# Calculated distance to the site's neighbours and change in volume per atom for a set of fluorine-doped crystals that contain hydrogen

For 6 fluorine-doped crystals that contain hydrogen, the distance to the site's neighbours and change in volume per atom listed in the table are results of calculations carried out with VASP at the r2SCAN level.

| crystal | crystal structure | defect | mean distance to neighbours (Å) | change in volume (%) |
|---|---|---|---|---|
| LuH2 | fluorite | F-doped, cell of 24 atoms | 2.2557 | 2.04 |
| Na2PHO4 | P2_1 | F-doped, cell of 32 atoms | 1.6658 | 5.51 |
| CsH | CsCl type | F-doped, cell of 32 atoms | 3.2490 | −1.26 |
| AcH2 | fluorite | F-doped, cell of 48 atoms | 2.6044 | 0.20 |
| NbH2 | fluorite | F-doped, cell of 24 atoms | 2.2211 | 4.86 |
| TiH2 | fluorite | F-doped, cell of 24 atoms | 2.0281 | 4.34 |

The data suggest that the change in volume per atom is generally smaller in crystals whose distance to the site's neighbours is larger. A counterexample is provided by F-doped NbH2, whose distance to the site's neighbours is larger than that of F-doped TiH2 (2.2211 Å against 2.0281 Å) while its change in volume per atom is larger (4.86 % against 4.34 %). A similar distance to the site's neighbours does not guarantee a similar change in volume per atom: F-doped LuH2 and F-doped NbH2, with 2.2557 Å and 2.2211 Å, have changes in volume per atom of 2.04 % and 4.86 %.